This page collects calculated values of maximum atomic spin moment and gap between filled and empty levels for 13 niobium-doped crystals. All calculations were carried out in the unnamed code with r2SCAN.

```
crystal    crystal structure                      defect  max. spin moment of an atom (μB)  gap between filled and empty levels (eV)
Cs2SnI5Br               I4mm  Nb-doped, cell of 36 atoms                              0.65                                      0.03
SiGeSn2O8               Cmm2  Nb-doped, cell of 48 atoms                              0.45                                      0.54
Y2O3                    C2/m  Nb-doped, cell of 30 atoms                              1.09                                      1.10
Hf3SiO8                 Immm  Nb-doped, cell of 48 atoms                              0.46                                      0.46
InP                 wurtzite  Nb-doped, cell of 36 atoms                              1.17                                      0.50
Na2MoO4               spinel  Nb-doped, cell of 28 atoms                              0.20                                      0.00
La2Ti2O7              Cmc2_1  Nb-doped, cell of 44 atoms                              0.18                                      0.00
K3NaSe2O8              P-3m1  Nb-doped, cell of 42 atoms                              0.47                                      0.00
CaVO2                   C2/m  Nb-doped, cell of 32 atoms                              2.31                                      0.49
Ni2SiO4               spinel  Nb-doped, cell of 28 atoms                              1.65                                      0.00
ZnTe                wurtzite  Nb-doped, cell of 36 atoms                              1.99                                      0.00
SiC                   P6_3mc  Nb-doped, cell of 32 atoms                              0.44                                      0.00
ZnS                 wurtzite  Nb-doped, cell of 36 atoms                              1.69                                      0.00
```

The maximum atomic spin moment and the gap between filled and empty levels appear to be unrelated for the crystals considered here. Of all entries, Nb-doped CaVO2 shows the largest maximum atomic spin moment (2.31 μB). At the other end stands Nb-doped La2Ti2O7, with 0.18 μB.